Change in volume per atom, density of states near the Fermi level and distance to the site's neighbours of point defects in crystals that contain ruthenium

Listed below are the change in volume per atom, density of states near the Fermi level and distance to the site's neighbours of 8 point defects in crystals that contain ruthenium, as calculated with PBEsol in VASP 6.6.1.

\begin{tabular}{lrrrrr}
\hline
crystal & crystal structure & defect & change in volume (\%) & DOS within 0.4 eV of the Fermi level (states/eV per atom) & mean distance to neighbours (Å) \\
\hline
Al6Ni3PtRu2 & P4/mmm & Ag-doped, cell of 48 atoms & 0.551 & 0.399 & 2.770 \\
RuB2 & Pmmn & Ni-doped, cell of 24 atoms & -1.198 & 0.305 & 2.127 \\
RhRu7 & P-6m2 & 14.3\% Mn & -2.451 & 0.936 & 2.594 \\
Ru3PbO8 & C2/m & Bi-doped, cell of 24 atoms & 5.517 & 0.652 & 2.170 \\
Rh3Ru7 & P-6m2 & 11.1\% Pt & 0.349 & 0.983 & 2.703 \\
PtRu5 & Pmmn & 5\% Ni & -0.658 & 0.995 & 2.661 \\
YRu2Si2 & I4/mmm & La-doped, cell of 25 atoms & 1.281 & 0.519 & 3.229 \\
ZrRuP & Pnma & 25\% As & 2.054 & 0.558 & 2.651 \\
\hline
\end{tabular}

PtRu5 with 5% Ni has the highest density of states near the Fermi level of all entries (0.995 states/eV per atom), while Ni-doped RuB2 has the lowest (0.305 states/eV per atom). In this table, the density of states near the Fermi level and the change in volume per atom show no clear relation.